# Results for crystals of space group Pmm2: band gaps

The table lists the band gaps of 10 crystals of space group Pmm2, calculated with HSE06@PBE in GPAW. The geometries are those obtained from an earlier relaxation with PBEsol. The mean atomic mass listed in the table follows from the formula of each crystal rather than from the computed results.

```
crystal       mean atomic mass (u)  band gap (eV)
AlGa3SbP3                     56.4            1.2
CsRb5Au2Ge8                   96.0            1.3
Al4AsP3                       34.5            2.0
Al5InP6                       36.3            2.1
AlGa3P4                       45.0            2.3
CaZr2PbO6                     52.6            4.7
BaHf2PbO6                     79.8            5.0
KNaHf4Bi2O12                  69.3            5.0
KLaZr2O6                      45.6            5.3
ZrHf3O8                       62.9            6.4
```

When the crystals are ordered by mean atomic mass, the values of the band gap show no clear trend. When the table is divided into the 5 crystals that contain oxygen and the rest, mean values of the band gap of 5.3 eV and 1.8 eV are found.

Among the listed crystals, the band gap of ZrHf3O8 is largest and that of AlGa3SbP3 is smallest, with 6.4 eV and 1.2 eV respectively. Although the mean atomic mass is almost equal for AlGa3P4 and KLaZr2O6, at 45.0 u and 45.6 u, the band gap differs markedly: 2.3 eV for AlGa3P4 against 5.3 eV for KLaZr2O6.